**Calculated electron affinity and mean nearest-neighbour distance of films that contain yttrium**

This report covers 10 films that contain yttrium. Their electron affinity and mean nearest-neighbour distance were obtained from PBEsol calculations carried out in the unnamed code and are given in the following table.

| crystal | crystal structure | film | electron affinity (eV) | mean nearest-neighbour distance (Å) |
|---|---|---|---|---|
| Y2GaInN4(11-20) | R-3m | 6.7 Å | 3.0 | 2.104 |
| Y2Si2O7(110) | C2/m | 10.7 Å | 2.1 | 1.737 |
| YSc2Cu3O6(11-20) | – | 10 Å, Y at the surface | 1.4 | 1.869 |
| Ba2YNbO6(110) | Fm-3m | 11.9 Å | 2.6 | 2.145 |
| YNbO4(010) | C2/c | 10.9 Å | 3.7 | 1.926 |
| YSc4GaN6(110) | – | 9 Å, Ga at the surface | 4.1 | 2.157 |
| KYF4(11-20) | R-3m | 8.1 Å | 1.1 | 2.237 |
| Y2ZnNiO6(11-20) | R-3 | 5.4 Å | 5.8 | 1.934 |
| YCN(010) | C2/m | 5.6 Å | 2.4 | 1.654 |
| Y2Sc2Si3(11-20) | P-6m2 | 4.7 Å | 3.4 | 2.676 |

Of the crystals in the table, Y2ZnNiO6(11-20) has the largest electron affinity, at 5.8 eV, and KYF4(11-20) the smallest, at 1.1 eV. Within this set of crystals, the electron affinity gives no reliable indication of the mean nearest-neighbour distance.